Listed below are 16 crystals of space group P4/mmm with their density, volume per atom, density of states near the Fermi level and Fermi velocity. All values were calculated with r2SCAN+SOC, using the unnamed code.

```
crystal  density (g/cm³)  volume per atom (Å³)  DOS within 0.2 eV of the Fermi level (states/eV per atom)  mean Fermi velocity (×10⁵ m/s)
PbBi              10.784                32.041                                                       0.50                          10.058
NaBi               6.712                28.693                                                       0.32                           9.590
HgGeTeS            7.366                24.397                                                       0.24                           7.326
HgPbTeS            8.470                27.812                                                       0.36                           6.406
PdRuSi2            8.305                13.180                                                       0.39                           5.522
TaVC2             10.452                10.165                                                       0.48                           5.368
Ga2CuIr           12.108                13.551                                                       0.35                           4.661
La2CuAu            8.765                25.497                                                       0.81                           4.566
PdMoSi2            7.720                13.903                                                       0.51                           3.994
Ti2GaMo            6.898                15.732                                                       0.61                           3.824
Ti2AlMo            5.658                16.043                                                       0.62                           3.771
La2CdCu            6.956                27.081                                                       0.92                           3.596
Pt3Ru             19.221                14.823                                                       1.18                           3.546
InMo3              9.829                17.006                                                       0.60                           3.412
Ti2NiMo            7.133                14.571                                                       0.89                           3.108
SnSF2              3.807                20.584                                                       0.73                           1.579
```

Broadly, as the density of states near the Fermi level rises here, the Fermi velocity falls. PbBi and Ga2CuIr are an exception. The density of states near the Fermi level of PbBi, 0.50 states/eV per atom, exceeds that of Ga2CuIr, 0.35 states/eV per atom, yet the Fermi velocity of PbBi is higher: 10.058 ×10⁵ m/s against 4.661 ×10⁵ m/s.